Volume per atom, elastic constant C33, elastic constant C44 and elastic constant C12 of crystals of space group R3m, calculated values

For 14 crystals of space group R3m, the volume per atom, elastic constant C33, elastic constant C44 and elastic constant C12 listed here were obtained from calculations with PET-OMat-S, carried out in UPET.

```json
[
  {"crystal": "GaB4PN4", "volume per atom (Å³)": 8.126, "C33 (GPa)": 696.04, "C44 (GPa)": 184.52, "C12 (GPa)": 136.82},
  {"crystal": "Co7W3Mo3", "volume per atom (Å³)": 12.736, "C33 (GPa)": 444.39, "C44 (GPa)": 94.75, "C12 (GPa)": 162.00},
  {"crystal": "Co2RhRu2", "volume per atom (Å³)": 12.783, "C33 (GPa)": 429.38, "C44 (GPa)": 120.19, "C12 (GPa)": 127.73},
  {"crystal": "TaNbMoC2", "volume per atom (Å³)": 12.548, "C33 (GPa)": 426.51, "C44 (GPa)": 105.11, "C12 (GPa)": 145.50},
  {"crystal": "Fe2CoNi2", "volume per atom (Å³)": 11.141, "C33 (GPa)": 333.69, "C44 (GPa)": 48.25, "C12 (GPa)": 130.43},
  {"crystal": "Al4PN3", "volume per atom (Å³)": 12.616, "C33 (GPa)": 330.77, "C44 (GPa)": 69.14, "C12 (GPa)": 68.11},
  {"crystal": "CoNi2Pd2", "volume per atom (Å³)": 12.822, "C33 (GPa)": 325.54, "C44 (GPa)": 66.33, "C12 (GPa)": 132.30},
  {"crystal": "Ni2PdPt", "volume per atom (Å³)": 13.367, "C33 (GPa)": 320.75, "C44 (GPa)": 68.60, "C12 (GPa)": 154.50},
  {"crystal": "TiNbAsC", "volume per atom (Å³)": 14.143, "C33 (GPa)": 254.26, "C44 (GPa)": 88.75, "C12 (GPa)": 112.29},
  {"crystal": "Zr2Co2SbP", "volume per atom (Å³)": 17.137, "C33 (GPa)": 246.51, "C44 (GPa)": 86.85, "C12 (GPa)": 91.29},
  {"crystal": "CdSiAs2", "volume per atom (Å³)": 25.758, "C33 (GPa)": 97.18, "C44 (GPa)": 22.31, "C12 (GPa)": 50.43},
  {"crystal": "Sn4Se3S5", "volume per atom (Å³)": 25.594, "C33 (GPa)": 77.45, "C44 (GPa)": 22.70, "C12 (GPa)": 21.07},
  {"crystal": "CoSnSb2", "volume per atom (Å³)": 28.759, "C33 (GPa)": 61.71, "C44 (GPa)": 1.92, "C12 (GPa)": 48.28},
  {"crystal": "SrAsH", "volume per atom (Å³)": 22.627, "C33 (GPa)": 48.54, "C44 (GPa)": 26.00, "C12 (GPa)": 23.51}
]
```

At the upper end of the range in elastic constant C44 stands GaB4PN4, with 184.52 GPa. At the lower end stands CoSnSb2, with 1.92 GPa. As a rule, the elastic constant C33 and the elastic constant C44 rise together in this table, although individual crystals may depart from this. Compare Fe2CoNi2 and TiNbAsC: the elastic constant C33 is higher for Fe2CoNi2 (333.69 GPa against 254.26 GPa), whereas the elastic constant C44 of Fe2CoNi2 is lower (48.25 GPa against 88.75 GPa). This does not follow the tendency.